# Crystals that contain oxygen: band gap and effective hole mass

The table lists band gap and effective hole mass for 7 crystals that contain oxygen, calculated with rSCAN in GPAW 26.7.0. The geometries were taken from a previous relaxation with PBEsol. Mean atomic mass is given for reference and is fixed by the formula of each crystal.

```
crystal,structure,band gap (eV),hole mass (mₑ),mean atomic mass (u)
Al2O3,R-3c,7.0,1.238,20.39
CaMgO2,R-3m,5.0,0.951,24.10
Lu2O3,R-3c,4.6,1.440,79.59
LiTa2HO6,R3,4.0,2.200,46.58
Ga2O3,R-3c,3.4,1.373,37.49
LiInO2,I4_1/amd,2.5,0.968,38.44
AlGaIn2O6,P-6m2,2.4,1.892,42.23
```

LiTa2HO6 has the largest effective hole mass, at 2.200 mₑ. CaMgO2 has the smallest, at 0.951 mₑ. Effective hole mass and mean atomic mass tend to move together here. Crystals with a larger effective hole mass mostly show a higher mean atomic mass. The tendency does not hold for Al2O3 compared with CaMgO2. With effective hole mass values of 1.238 mₑ and 0.951 mₑ, their mean atomic masses are 20.39 u and 24.10 u, so the mean atomic mass of Al2O3 is lower.